For 8 films with (110) faces I calculated the density of states near the Fermi level and work function with PBEsol in CP2K. The results are in the table that follows. The crystal structures were relaxed beforehand with r2SCAN.

| crystal | crystal structure | film | DOS within 0.2 eV of the Fermi level (states/eV per atom) | work function (eV) |
|---|---|---|---|---|
| SrHf5(110) | P2/m | 8.3 Å | 1.36 | 3.0 |
| ZrTi2CN2(110) | I4/mmm | 6.6 Å | 0.29 | 3.2 |
| YPt2Ge2(110) | P4/nmm | 4.2 Å | 0.45 | 4.1 |
| LiPd2Ge(110) | Heusler | 10.6 Å | 0.44 | 4.2 |
| HfRu(110) | CsCl type | 18.1 Å | 0.44 | 4.4 |
| W3Mo4(110) | C2/m | 12.9 Å | 0.69 | 4.4 |
| V2RuMo(110) | Heusler | 6.4 Å | 0.85 | 5.0 |
| Al3NiPtRh(110) | P4mm | 6.2 Å | 0.48 | 5.0 |

There is no consistent pattern linking density of states near the Fermi level to work function among these entries.